# Calculated elastic constant C13, estimated Vickers hardness and bulk modulus of crystals of space group P-4m2 that contain tin

This section collects elastic constant C13, estimated Vickers hardness and bulk modulus for 7 crystals of space group P-4m2 that contain tin. All values are my own PET-OMat-S results from UPET 0.3.1.

| crystal | C13 (GPa) | estimated Vickers hardness (GPa) | bulk modulus (GPa) |
|---|---|---|---|
| SiGeSn2 | 33.1 | 4.68 | 47.7 |
| Si7Sn | 52.5 | 7.46 | 77.0 |
| GeSn4C3 | 67.2 | 6.45 | 84.9 |
| SnC3 | 158.5 | 14.88 | 199.6 |
| Si14GeSn | 52.6 | 8.33 | 80.1 |
| Si11Sn | 52.2 | 8.11 | 80.5 |
| Si3Sn | 48.7 | 6.39 | 69.3 |

Of all entries, SnC3 shows the highest bulk modulus (199.6 GPa) and SiGeSn2 the lowest (47.7 GPa). Crystals with a higher bulk modulus mostly have a higher elastic constant C13 as well. The tendency does not hold for Si11Sn and Si7Sn. Although Si11Sn has the higher bulk modulus, 80.5 GPa compared with 77.0 GPa, its elastic constant C13 of 52.2 GPa is lower than the 52.5 GPa of Si7Sn.